Calculated volume per atom and elastic constant C44 of crystals of space group P4/mmm

Here the calculated volume per atom and elastic constant C44 are shown for 20 crystals of space group P4/mmm. The values come from PET-MAD-S 1.6 calculations carried out in UPET. The mean atomic mass is taken from the formula of each crystal and does not come from the calculations.

| crystal | mean atomic mass (u) | volume per atom (Å³) | C44 (GPa) |
|---|---|---|---|
| Cs2LiGaI6 | 110.39 | 39.93 | 6.1 |
| CsRbClF | 68.21 | 34.27 | 6.3 |
| CsRbCl2 | 72.32 | 32.96 | 5.8 |
| InTlBi2 | 184.29 | 30.96 | 5.3 |
| Rb4Cd2CS2 | 71.42 | 30.06 | 3.0 |
| BaSrLi2Br6 | 71.83 | 27.02 | 18.4 |
| GaInSe2 | 85.62 | 23.04 | 21.0 |
| NaCuBr2 | 61.59 | 22.10 | 12.1 |
| Al2SbP | 51.67 | 20.04 | 33.5 |
| RbWP2F | 70.05 | 19.78 | 50.4 |
| Ta6PtRh | 172.96 | 17.14 | 45.5 |
| InCuAu2 | 143.08 | 16.96 | 29.1 |
| TiTaNbAl5 | 57.08 | 16.38 | 78.1 |
| TiTaRu2 | 107.74 | 15.26 | 85.3 |
| TiIr2W | 154.04 | 14.98 | 78.0 |
| Ba2HfNbO6 | 64.21 | 14.19 | 91.8 |
| CuIr2W | 157.96 | 14.04 | 169.5 |
| GaPb2SbO6 | 70.19 | 12.57 | 84.3 |
| ZrNbN2 | 53.04 | 11.49 | 48.1 |
| Sr2VGaO6 | 39.19 | 11.49 | 116.0 |

Across most of the table, the crystals with a larger volume per atom are the ones with a lower elastic constant C44. This does not hold for TiTaRu2 and ZrNbN2. Although TiTaRu2 has the larger volume per atom of the two (15.26 Å³ against 11.49 Å³), its elastic constant C44 is higher, at 85.3 GPa against 48.1 GPa. The elastic constant C44 ranges from 3.0 GPa for Rb4Cd2CS2 to 169.5 GPa for CuIr2W. For Ba2HfNbO6 the volume per atom is 14.19 Å³, and for CuIr2W it is 14.04 Å³, which is almost the same. The elastic constant C44, on the other hand, is 91.8 GPa for Ba2HfNbO6 and 169.5 GPa for CuIr2W. If only the 3 crystals that contain tungsten are considered, the mean elastic constant C44 is 99.3 GPa. The remaining crystals give a mean of 40.6 GPa.